# Computed mean nearest-neighbour distance, effective electron mass, bulk modulus and shear modulus for a set of crystals that contain arsenic

The following table reports calculated mean nearest-neighbour distance, effective electron mass, bulk modulus and shear modulus for 6 crystals that contain arsenic. The calculations were made with PBE, and the unnamed code was used throughout.

```json
[
  {"crystal": "K4Na2Al2AsP3 (Cm)", "mean nearest-neighbour distance (Å)": 2.8126, "electron mass (mₑ)": 0.19, "bulk modulus (GPa)": 24, "shear modulus (GPa)": 16},
  {"crystal": "Ba2Cd2BiAsF2 (P4mm)", "mean nearest-neighbour distance (Å)": 2.7868, "electron mass (mₑ)": 0.20, "bulk modulus (GPa)": 39, "shear modulus (GPa)": 20},
  {"crystal": "AlGaSbAs (I2_12_12_1)", "mean nearest-neighbour distance (Å)": 2.5447, "electron mass (mₑ)": 0.04, "bulk modulus (GPa)": 55, "shear modulus (GPa)": 34},
  {"crystal": "Ti4Co4SbAs3 (P-43m)", "mean nearest-neighbour distance (Å)": 2.4453, "electron mass (mₑ)": 3.13, "bulk modulus (GPa)": 155, "shear modulus (GPa)": 85},
  {"crystal": "KNaTaAsO6 (F-43m)", "mean nearest-neighbour distance (Å)": 2.0473, "electron mass (mₑ)": 0.36, "bulk modulus (GPa)": 180, "shear modulus (GPa)": 127},
  {"crystal": "OsAsP (Pmn2_1)", "mean nearest-neighbour distance (Å)": 2.3615, "electron mass (mₑ)": 0.80, "bulk modulus (GPa)": 185, "shear modulus (GPa)": 135}
]
```

The bulk modulus generally decreases as the mean nearest-neighbour distance increases. Where the mean nearest-neighbour distance is larger, the bulk modulus is for the most part lower. An exception is found in OsAsP and KNaTaAsO6. The mean nearest-neighbour distance of OsAsP is larger (2.3615 Å against 2.0473 Å), but its bulk modulus, at 185 GPa, is higher than that of KNaTaAsO6, at 180 GPa. The mean nearest-neighbour distance ranges from 2.0473 Å for KNaTaAsO6 to 2.8126 Å for K4Na2Al2AsP3.